# Calculated elastic constant C11 and elastic constant C33 for crystals that contain hafnium

Here are 12 crystals that contain hafnium with their elastic constant C11 and elastic constant C33, calculated with PET-OMat-S using UPET 0.3.1. As for the mean atomic mass, that is taken from the formula rather than calculated.

```
crystal     structure  C11 (GPa)  mean atomic mass (u)  C33 (GPa)
BaHfAl4Au4       P4mm        117                121.16         97
ScHfAl         P4/nmm         72                 83.48        138
HfAg3        P6_3/mmc        138                125.53        168
Hf6FeTeS          P-6        170                142.94        199
ZrHfN2            R3m        291                 74.43        301
HfNbAl3C4       P-6m2        394                 44.49        326
HfPdRuSi2       I-4m2        269                 88.43        327
Zr3Hf3C2N2        R-3        322                 86.12        338
HfNb2CN2         P3m1        438                 67.39        368
ZrHf5N6         P-3m1        420                 88.98        386
HfNb4C5          R-3m        476                 61.02        451
HfMoN2          P-3m1        411                 75.61        574
```

On the whole, the elastic constant C33 rises with the elastic constant C11 in this table. HfNb2CN2 and HfMoN2 go the other way. The elastic constant C11 is 438 GPa for HfNb2CN2 and 411 GPa for HfMoN2, so higher for HfNb2CN2, but the elastic constant C33 of HfNb2CN2 is lower, 368 GPa against 574 GPa. In terms of elastic constant C33, the range runs from 97 GPa for BaHfAl4Au4 up to 574 GPa for HfMoN2.